The table lists the density and volume per atom of 10 crystals that contain tin, calculated with PBEsol in VASP 6.6.1. Mean atomic masses are taken from the chemical formulas, not from the calculations.

| crystal | structure | mean atomic mass (u) | density (g/cm³) | volume per atom (Å³) |
|---|---|---|---|---|
| Si5GeSn2C2 | Cm | 47.45 | 4.311 | 18.28 |
| Si3Ge4Sn2C | R3m | 62.42 | 4.813 | 21.54 |
| ZnSn3O4 | P-1 | 60.69 | 5.883 | 17.13 |
| Ge2SnSe3 | Cm | 83.48 | 5.892 | 23.53 |
| VGeSnC | P3m1 | 63.57 | 5.958 | 17.72 |
| Sn7C | P-43m | 105.37 | 5.978 | 29.27 |
| GeSn5C4 | R3m | 71.42 | 6.548 | 18.11 |
| Cd2Sn2Te3Se | C2/m | 115.50 | 6.911 | 27.75 |
| Ni3Ag3Sn2 | R3m | 92.14 | 9.976 | 15.34 |
| Ag2AuSn | P4/mmm | 132.85 | 12.080 | 18.26 |

There is a positive tendency: where the mean atomic mass is higher, the density is usually higher. The tendency does not hold for Si3Ge4Sn2C and ZnSn3O4. Although Si3Ge4Sn2C has a higher mean atomic mass (62.42 u against 60.69 u), its density is lower (4.813 g/cm³ against 5.883 g/cm³). With a volume per atom of 21.54 Å³, the atoms of Si3Ge4Sn2C occupy more space than those of ZnSn3O4, which need 17.13 Å³. This outweighs their larger mass and makes Si3Ge4Sn2C the less dense crystal. Averaged over the 5 crystals that contain germanium, the density is 5.504 g/cm³. For the rest of the table the mean is 8.166 g/cm³.